The following table gives calculated effective electron mass and lattice parameter a for 9 crystals of space group R3. The calculations used AM05 and were carried out in SIESTA. The mean atomic mass is listed for reference only. It is taken from the formula and was not calculated.

```
crystal,electron mass (mₑ),a (Å),mean atomic mass (u)
Cd2SiSnO6,0.194,5.4437,46.8
MgHfBi2O6,0.701,5.7207,71.7
MgSnBi2O6,0.953,5.7379,65.7
Li2BiSbO6,0.437,5.4333,44.1
Li2TaNbO6,1.224,5.1746,38.4
Zn2GeSnO6,0.194,5.1953,41.8
MgTiBi2O6,0.810,5.6039,58.6
AlGaIn2O6,0.212,5.2132,42.2
Li2BiAsO6,0.476,5.2608,39.4
```

The lattice parameter a spans a range from 5.1746 Å for Li2TaNbO6 up to 5.7379 Å for MgSnBi2O6. Sorting by mean atomic mass and by lattice parameter a gives broadly similar orders, since crystals with a higher mean atomic mass tend to have a larger lattice parameter a.

When MgHfBi2O6 and MgSnBi2O6 are compared, the tendency is reversed: MgHfBi2O6 has the higher mean atomic mass, 71.7 u against 65.7 u, yet its lattice parameter a is smaller, 5.7207 Å against 5.7379 Å. Group the rows into the 3 crystals that contain magnesium and the rest. The first group has a mean lattice parameter a of 5.6875 Å, the second a mean of 5.2868 Å.